### Calculated minimum optical phonon frequency and lattice parameter a of crystals of space group R-3m that contain selenium

The table gives minimum optical phonon frequency and lattice parameter a for 8 crystals of space group R-3m that contain selenium, calculated with PBEsol in SIESTA 5.4.2.

| crystal | min. optical phonon at Γ (cm⁻¹) | a (Å) |
|---|---|---|
| GeSb2Te2Se2 | 30.22 | 4.151 |
| GeBi2Te2Se2 | 30.93 | 4.178 |
| Zn2TeSe | 45.49 | 3.854 |
| Sn2SeS | 52.05 | 4.169 |
| AgBiSe2 | 76.13 | 4.173 |
| LiBiSe2 | 79.24 | 4.096 |
| NaBiSe2 | 84.47 | 4.189 |
| ZnNiSe2 | 96.19 | 3.545 |

No clear pattern links the lattice parameter a to the minimum optical phonon frequency among these crystals. Of the crystals listed, ZnNiSe2 has the highest minimum optical phonon frequency (96.19 cm⁻¹). The lowest belongs to GeSb2Te2Se2 (30.22 cm⁻¹). Among the crystals, the 3 that contain tellurium average 35.55 cm⁻¹ in minimum optical phonon frequency. The others average 77.62 cm⁻¹.